Crystals of space group R3m and their calculated densities of states near the Fermi level

The table lists the densities of states near the Fermi level of 7 crystals of space group R3m, calculated with revTPSS in VASP 6.6.1. Structural relaxation preceded the calculations and was carried out with PBEsol. The column for mean atomic mass is derived from the formula and does not depend on the calculations.

| crystal | DOS within 0.2 eV of the Fermi level (states/eV per atom) | mean atomic mass (u) |
|---|---|---|
| In2Au3Sb5 | 0.578 | 143 |
| Ga4InSb4P | 0.063 | 91 |
| Li4ZnAg2Ge | 0.256 | 48 |
| Zr2Ti2VN5 | 0.466 | 40 |
| SiSn2Pb | 0.152 | 118 |
| Si5SnC4 | 0.220 | 31 |
| AlGaSbP | 0.029 | 62 |

The table reveals no consistent connection between mean atomic mass and density of states near the Fermi level. The density of states near the Fermi level of In2Au3Sb5, 0.578 states/eV per atom, is the highest density of states near the Fermi level in the set. At the other end lies AlGaSbP, with 0.029 states/eV per atom.